The table below lists the formation energy, shear modulus and Debye temperature of 12 crystals that contain boron, all calculated with SevenNet-l3i5 in SevenNet.

```
crystal,structure,formation energy (eV/atom),shear modulus (GPa),elastic Debye temperature (K)
B4P3N,P-43m,-0.299,125.00,968
Ti3VMn4B4,Amm2,-0.481,122.80,680
KBe2BH2O3,R32,-1.754,35.81,644
BP,zinc blende,-0.424,54.54,631
CoNiB2,P2_1/m,-0.334,87.36,583
CoNiB,Ima2,-0.283,102.05,573
Lu2AlGaB8,Amm2,-0.420,101.36,570
Mn5B2,C2/c,-0.301,74.79,503
KBe2BCl2O3,R32,-2.379,30.05,494
In5BN6,Cm,0.042,57.42,407
La4B2O5,C2/m,-2.486,49.16,366
RbZn2BO3F2,R32,-2.205,15.43,277
```

- The formation energy ranges from -2.486 eV/atom for La4B2O5 to 0.042 eV/atom for In5BN6.
- Compare the shear modulus with the formation energy: where one is higher, the other is usually higher too.
- Ti3VMn4B4 and In5BN6 go against this. The shear modulus is higher for Ti3VMn4B4 (122.80 GPa) than for In5BN6 (57.42 GPa), whereas the formation energy of Ti3VMn4B4, -0.481 eV/atom, is lower than that of In5BN6, 0.042 eV/atom.
- Averaged over the 4 crystals that contain oxygen, the formation energy is -2.206 eV/atom. For the remaining crystals the average is -0.312 eV/atom.